# Calculated maximum atomic spin moment, distance to the site's neighbours and gap between filled and empty levels of bismuth-doped crystals

This table collects 10 bismuth-doped crystals together with their maximum atomic spin moment, distance to the site's neighbours and gap between filled and empty levels. The values come from calculations with PBEsol, run in the unnamed code.

| crystal | crystal structure | defect | max. spin moment of an atom (μB) | mean distance to neighbours (Å) | gap between filled and empty levels (eV) |
|---|---|---|---|---|---|
| SiN2 | Pa-3 | Bi-doped, cell of 48 atoms | 0.1 | 2.192 | 0.000 |
| Ta2VO6 | P4_2/mnm | Bi-doped, cell of 36 atoms | 1.7 | 2.273 | 0.000 |
| CsGdCdTe3 | Cmcm | Bi-doped, cell of 36 atoms | 6.9 | 3.091 | 0.000 |
| Si3SnO8 | Immm | Bi-doped, cell of 48 atoms | 0.1 | 2.111 | 0.000 |
| MnCd3Te4 | Pmm2 | Bi-doped, cell of 32 atoms | 4.1 | 2.801 | 0.000 |
| KAuS | Cmcm | Bi-doped, cell of 24 atoms | 0.2 | 2.647 | 0.029 |
| TiO2 | I4_1/amd | Bi-doped, cell of 30 atoms | 0.1 | 2.157 | 0.091 |
| Si5GeN8 | I-4 | Bi-doped, cell of 56 atoms | 0.1 | 2.168 | 0.242 |
| MgSiO3 | C2/c | Bi-doped, cell of 40 atoms | 0.3 | 2.095 | 0.268 |
| MgO2 | Pa-3 | Bi-doped, cell of 48 atoms | 0.4 | 2.345 | 1.073 |

- On average, the maximum atomic spin moment is 0.1 μB for the 4 crystals that contain silicon and 2.2 μB for the remaining ones.
- There is a tendency here: a larger maximum atomic spin moment usually goes along with a larger distance to the site's neighbours.
- The trend is not followed by Bi-doped MgSiO3 and Bi-doped SiN2. The maximum atomic spin moment of Bi-doped MgSiO3 is larger (0.3 μB, against 0.1 μB for Bi-doped SiN2), while the distance to the site's neighbours of Bi-doped MgSiO3, at 2.095 Å, is smaller than the 2.192 Å of Bi-doped SiN2.
- Here is one more case that breaks the pattern. The maximum atomic spin moment is larger for Bi-doped Ta2VO6 (1.7 μB) than for Bi-doped KAuS (0.2 μB), yet the distance to the site's neighbours of Bi-doped Ta2VO6, 2.273 Å, is smaller than the 2.647 Å found for Bi-doped KAuS.